Each row holds one of 7 crystals that contain sulfur. The columns give density, band gap and effective electron mass. The values come from calculations with optB88-vdW in SIESTA.

```
crystal     structure  density (g/cm³)  band gap (eV)  electron mass (mₑ)
Ga2In2Se3S       P3m1             4.80          0.311                0.07
MnCdSeS            Cm             4.49          0.516                0.10
PbS         rock salt             7.23          0.615                0.16
CdZnS2          P-3m1             4.58          1.036                0.23
RbKS3          Cmc2_1             2.60          1.211                0.59
WS2               R3m             7.44          1.020                0.61
Li3PS4          I-42m             1.89          2.621                1.03
```

- The band gap and the effective electron mass tend to rise together in this table.
- One exception is CdZnS2. Its band gap of 1.036 eV exceeds the 1.020 eV of WS2. Its effective electron mass, 0.23 mₑ, is nevertheless smaller than the 0.61 mₑ of WS2.
- The effective electron mass ranges from 0.07 mₑ for Ga2In2Se3S to 1.03 mₑ for Li3PS4.